Below are the longitudinal speed of sound, Grüneisen parameter and heat capacity at 300 K of 11 crystals of space group Pm-3m. The values are results of r2SCAN calculations carried out with VASP.

| crystal | longitudinal speed of sound (km/s) | Grüneisen parameter at 300 K | isobaric heat capacity at 300 K (J/(K·mol of atoms)) |
|---|---|---|---|
| TiAl3N4 | 11.277 | 1.8 | 17.1 |
| Ti3AlN4 | 10.469 | 2.0 | 18.6 |
| TiGa3N4 | 7.617 | 2.3 | 20.5 |
| Ni3PtSi8 | 6.122 | 1.8 | 22.1 |
| NiIr3Si8 | 5.584 | 1.7 | 22.1 |
| Ca3CdF8 | 6.194 | 1.7 | 22.4 |
| Sc3AlO | 7.559 | 1.5 | 22.5 |
| Sc3GaO | 6.842 | 1.6 | 22.7 |
| Ca3PbF8 | 5.457 | 1.8 | 22.9 |
| Sc3InO | 6.210 | 1.7 | 23.2 |
| CaPb3F8 | 4.142 | 2.2 | 24.2 |

With 11.277 km/s, TiAl3N4 has the highest longitudinal speed of sound in the table, while CaPb3F8 has the lowest, 4.142 km/s. The heat capacity at 300 K and the longitudinal speed of sound tend to change in opposite directions: crystals with a higher heat capacity at 300 K mostly have a lower longitudinal speed of sound.

One exception is Sc3GaO. Its heat capacity at 300 K is higher than that of NiIr3Si8 (22.7 J/(K·mol of atoms) against 22.1 J/(K·mol of atoms)), but its longitudinal speed of sound, 6.842 km/s, is higher than that of NiIr3Si8, 5.584 km/s. Sc3AlO and Ni3PtSi8 also deviate from the trend: Sc3AlO has the higher heat capacity at 300 K (22.5 J/(K·mol of atoms) against 22.1 J/(K·mol of atoms)), but its longitudinal speed of sound is higher (7.559 km/s against 6.122 km/s). For the 3 crystals that contain titanium, the mean longitudinal speed of sound is 9.788 km/s. The rest have a mean of 6.014 km/s. In the series Sc3AlO 7.559 km/s, Sc3GaO 6.842 km/s, Sc3InO 6.210 km/s, one element is replaced by the next one down its group, and the longitudinal speed of sound decreases at every step.